Basal-plane lattice thermal conductivity at 300 K and density across crystals of space group P3m1 that contain sulfur

Here are 11 crystals of space group P3m1 that contain sulfur with their basal-plane lattice thermal conductivity at 300 K and density. These values come from r2SCAN calculations run in the unnamed plane-wave code.

```
crystal     basal-plane lattice thermal conductivity at 300 K (W/(m K))  density (g/cm³)
Cd3HgS4                                                             3.6              5.4
Cd3Se2S                                                             6.7              5.3
Zn4Te2SeS                                                           8.4              5.3
Zn5HgSe2S4                                                          3.8              5.2
Cd2SeS                                                              7.5              5.1
Cd6SeS5                                                             8.2              4.9
Zn3TeS2                                                            11.2              4.8
Zn5CdSe2S4                                                         10.3              4.7
CdZnS2                                                              7.8              4.5
MgZn3Se2S2                                                         14.5              4.2
Mg2ZnCdS4                                                          11.6              3.3
```

The density ranges from 3.3 g/cm³ for Mg2ZnCdS4 up to 5.4 g/cm³ for Cd3HgS4. Looking down the columns, crystals with a higher density usually show a lower basal-plane lattice thermal conductivity at 300 K. Zn4Te2SeS and Cd2SeS go against the trend. The density is higher for Zn4Te2SeS (5.3 g/cm³ versus 5.1 g/cm³), but the basal-plane lattice thermal conductivity at 300 K of Zn4Te2SeS (8.4 W/(m K)) is higher than that of Cd2SeS (7.5 W/(m K)). We see the same kind of exception with Zn3TeS2 and CdZnS2. Although the density of Zn3TeS2 is higher (4.8 g/cm³ against 4.5 g/cm³), its basal-plane lattice thermal conductivity at 300 K is higher: 11.2 W/(m K) for Zn3TeS2 versus 7.8 W/(m K) for CdZnS2. Averaged over the 7 crystals that contain zinc, the density comes to 4.6 g/cm³, compared with 5.2 g/cm³ for the remaining ones.